We collect here the distance to the site's neighbours, density of states near the Fermi level and change in volume per atom of 9 point defects in crystals that contain oxygen. Each value was computed with LAK using VASP.

| crystal | crystal structure | defect | mean distance to neighbours (Å) | DOS within 0.4 eV of the Fermi level (states/eV per atom) | change in volume (%) |
|---|---|---|---|---|---|
| Ti2O | CdI2 type | 25% V | 2.12 | 0.57 | -3.376 |
| IrRu3O8 | Pmmm | Sb-doped, cell of 24 atoms | 1.99 | 0.50 | 1.567 |
| IrO2 | rutile | 12.5% C | 1.94 | 0.44 | 1.779 |
| IrRuO4 | Cmmm | N-doped, −1.5% biaxial strain in the (100) plane, cell of 24 atoms | 1.92 | 0.44 | -0.009 |
| Ir3WO8 | Immm | Bi-doped, cell of 24 atoms | 2.25 | 0.37 | 4.444 |
| NbO | Pm-3m | 8.33% Sb | 2.29 | 0.33 | 2.266 |
| TiNbPb2O6 | Pmm2 | 8.33% N | 2.13 | 0.14 | 6.070 |
| CdO | rock salt | 25% In | 2.41 | 0.11 | 2.192 |
| Ba2HfRuO6 | Fm-3m | 16.7% N | 2.09 | 0.10 | 2.119 |

In most cases, a larger change in volume per atom goes with a larger distance to the site's neighbours. One exception concerns IrO2 with 12.5% C and Ti2O with 25% V. Of the two, IrO2 with 12.5% C has the larger change in volume per atom, at 1.779 % compared with -3.376 %. Its distance to the site's neighbours of 1.94 Å is nevertheless smaller than the 2.12 Å found for Ti2O with 25% V. Crystals that contain ruthenium number 3 in this table. Their mean distance to the site's neighbours is 2.00 Å, compared with 2.19 Å for the others.